### Crystals that contain silicon: c-axis phonon-limited resistivity at 300 K, Poisson's ratio, electron mean free path at 300 K and bulk modulus

For 7 crystals that contain silicon, the c-axis phonon-limited resistivity at 300 K, Poisson's ratio, electron mean free path at 300 K and bulk modulus were calculated with PBEsol in the unnamed code and collected in the table below.

| crystal | c-axis phonon-limited resistivity at 300 K (μΩ cm) | Poisson's ratio | electron mean free path at 300 K (nm) | bulk modulus (GPa) |
|---|---|---|---|---|
| NbSiC2 (P6_3mc) | 32 | 0.3212 | 3 | 201 |
| ZrTaSi2 (P4/mmm) | 42 | 0.3193 | 3 | 144 |
| LaSi2Ge2 (P-3m1) | 41 | 0.3106 | 4 | 75 |
| ScPdSi (P-62m) | 22 | 0.2858 | 5 | 145 |
| Mo2SiP (P-6m2) | 15 | 0.2558 | 8 | 225 |
| WSiGe (P4/nmm) | 12 | 0.1789 | 27 | 208 |
| W2Si3Ge (P4mm) | 10 | 0.1728 | 36 | 221 |

NbSiC2 showed the highest Poisson's ratio in the table (0.3212), while the lowest Poisson's ratio, 0.1728, was found for W2Si3Ge. A higher Poisson's ratio mostly went together with a shorter electron mean free path at 300 K. Divided into the 3 crystals that contain germanium and the remaining ones, the table gave mean values of Poisson's ratio of 0.2208 and 0.2955.